# Comparison of point defects in crystals that contain oxygen by distance to the site's neighbours and maximum gap near the Fermi level

Calculated values of distance to the site's neighbours and maximum gap near the Fermi level for 9 point defects in crystals that contain oxygen are collected in the table. All calculations used HSE06 and were run in the unnamed code.

| crystal | crystal structure | defect | mean distance to neighbours (Å) | max. gap near the Fermi level (eV) |
|---|---|---|---|---|
| CaHf2PbO6 | Imm2 | Sr-doped, cell of 40 atoms | 2.5582 | 4.521 |
| Ta2O5 | Pmmn | 25% V | 1.9296 | 3.139 |
| Ga2O3 | C2/m | Cu-doped, cell of 30 atoms | 1.8612 | 1.779 |
| TiO2 | I4_1/amd | Gd-doped, cell of 30 atoms | 2.2235 | 2.585 |
| Nb2O5 | C2/c | 12.5% V | 1.9208 | 3.807 |
| BaMoO4 | I4_1/a | 12.5% Sr | 2.6918 | 5.679 |
| CaWO4 | I4_1/a | Ba-doped, cell of 24 atoms | 2.6596 | 5.949 |
| SiO2 | I-42d | Ge-doped, cell of 24 atoms | 2.4129 | 2.419 |
| LuVO4 | I4_1/amd | 12.5% P | 2.1841 | 1.502 |

Ordered by maximum gap near the Fermi level, the crystals fall roughly into the same order of distance to the site's neighbours. Nb2O5 with 12.5% V is an exception: its maximum gap near the Fermi level is larger than that of Ge-doped SiO2 (3.807 eV against 2.419 eV), yet its distance to the site's neighbours is smaller (1.9208 Å against 2.4129 Å). At the top of the maximum gap near the Fermi level scale stands Ba-doped CaWO4 with 5.949 eV, at the bottom LuVO4 with 12.5% P with 1.502 eV.